The values in the table were not taken from experiment but calculated with PET-OMat-S+D3(BJ) in UPET: they gave the volume per atom and density of 13 crystals that contain oxygen. The mean atomic mass in the table was not a result of the calculations but followed directly from the formula.

| crystal | structure | volume per atom (Å³) | density (g/cm³) | mean atomic mass (u) |
|---|---|---|---|---|
| TaNb2BiO10 | Amm2 | 18.08 | 4.828 | 53 |
| ZnSnO2 | P4mm | 16.60 | 5.404 | 54 |
| SnO2 | C2/m | 14.37 | 5.807 | 50 |
| CdMoTeO6 | P-42_1m | 14.22 | 5.606 | 48 |
| K2SrNiN6O12 | Fm-3 | 13.41 | 2.817 | 23 |
| TlHO2 | Pa-3 | 10.83 | 9.100 | 59 |
| Li2ZrTeO6 | R3 | 10.76 | 5.073 | 33 |
| Hf3SiO8 | R-3 | 10.33 | 9.263 | 58 |
| ZnGeO3 | R3c | 9.75 | 6.335 | 37 |
| LiSiNO | Pca2_1 | 9.70 | 2.783 | 16 |
| H4C9N2O | C2/m | 9.38 | 1.727 | 10 |
| LiMg6CrO8 | P4/mmm | 9.23 | 3.743 | 21 |
| Li8HfO6 | R-3 | 8.57 | 4.262 | 22 |

As a rule, though not without exceptions, the crystals with the larger volume per atom were also those with the higher mean atomic mass. For CdMoTeO6 compared with Hf3SiO8, the tendency was reversed. The volume per atom was 14.22 Å³ against 10.33 Å³, while the mean atomic mass was 48 u against 58 u, so CdMoTeO6 had the larger volume per atom and still the lower mean atomic mass. Likewise, TaNb2BiO10 did not follow the pattern. Its volume per atom was 18.08 Å³, larger than the 10.83 Å³ of TlHO2, while its mean atomic mass was 53 u and thus lower than the 59 u found for TlHO2. Taking only the 4 crystals that contain lithium, we obtained a mean volume per atom of 9.56 Å³, compared with 13.00 Å³ for all others. A useful comparison was that of ZnGeO3 with LiSiNO. Their volumes per atom of 9.75 Å³ and 9.70 Å³ were almost equal, while their mean atomic masses of 37 u and 16 u were not. The volume per atom was largest for TaNb2BiO10 and smallest for Li8HfO6, with values of 18.08 Å³ and 8.57 Å³.